## Table of maximum zone-centre phonon frequency without LO shift and Poisson's ratio for crystals of space group P-6m2 that contain tellurium

Calculated values of maximum zone-centre phonon frequency without LO shift and Poisson's ratio for 6 crystals of space group P-6m2 that contain tellurium follow. Method: PET-MAD-S 1.6+D3(BJ). Program: UPET.

| crystal | max. phonon at Γ, no LO shift (cm⁻¹) | Poisson's ratio |
|---|---|---|
| GaTlTeSe | 288 | 0.2831 |
| Ga2TeSe | 304 | 0.2447 |
| WMoTe4 | 285 | 0.2519 |
| InTe | 208 | 0.2670 |
| MoTeSe | 344 | 0.1905 |
| GaInTeSe | 294 | 0.2541 |

- The maximum zone-centre phonon frequency without LO shift ranges from 208 cm⁻¹ for InTe to 344 cm⁻¹ for MoTeSe.
- Maximum zone-centre phonon frequency without LO shift and Poisson's ratio tend to run opposite ways: a higher maximum zone-centre phonon frequency without LO shift mostly means a lower Poisson's ratio.
- GaTlTeSe is an exception: its maximum zone-centre phonon frequency without LO shift is higher than that of WMoTe4 (288 cm⁻¹ against 285 cm⁻¹), yet its Poisson's ratio is higher (0.2831 against 0.2519).